Films with (11-20) faces, surface energy, mean nearest-neighbour distance and ionisation energy

This table lists the surface energy, mean nearest-neighbour distance and ionisation energy of 12 films with (11-20) faces, which I calculated with PBEsol in VASP.

```
crystal            crystal structure   film  surface energy (J/m²)  mean nearest-neighbour distance (Å)  ionisation energy (eV)
InAlN2(11-20)                   P3m1  9.9 Å                    1.5                                 1.92                     5.4
AlGa3AsP3(11-20)                 R3m  9.7 Å                    0.8                                 2.35                     5.3
Al3In2As5(11-20)                 R3m  6.2 Å                    0.7                                 2.48                     5.2
AlIn2P2N(11-20)                 P3m1  3.8 Å                    0.6                                 2.18                     5.6
AlGa2Sb2As(11-20)               P3m1  8.5 Å                    0.6                                 2.55                     4.8
GaIn4As4P(11-20)                 R3m  4.2 Å                    0.5                                 2.50                     5.2
GaInSbP(11-20)                   R3m  6.3 Å                    0.4                                 2.50                     4.9
AlIn2Sb2P(11-20)                P3m1  4.4 Å                    0.3                                 2.56                     5.2
LiAgCl2(11-20)                  R-3m  5.6 Å                    0.3                                 2.43                     5.3
HgPbS2(11-20)                    R3m  6.1 Å                    0.3                                 2.51                     5.4
CdHgTeSe(11-20)                  R3m  6.7 Å                    0.2                                 2.65                     5.3
NaBiSe2(11-20)                   R3m  7.4 Å                    0.2                                 2.67                     5.1
```

Averaged over the 6 crystals that contain aluminium, the surface energy is 0.8 J/m². For the rest it is 0.3 J/m². On the whole, a higher surface energy goes with a smaller mean nearest-neighbour distance in this table. Compare AlGa2Sb2As(11-20) with LiAgCl2(11-20). With 0.6 J/m² against 0.3 J/m², AlGa2Sb2As(11-20) has a higher surface energy, yet its mean nearest-neighbour distance of 2.55 Å is larger than the 2.43 Å of LiAgCl2(11-20).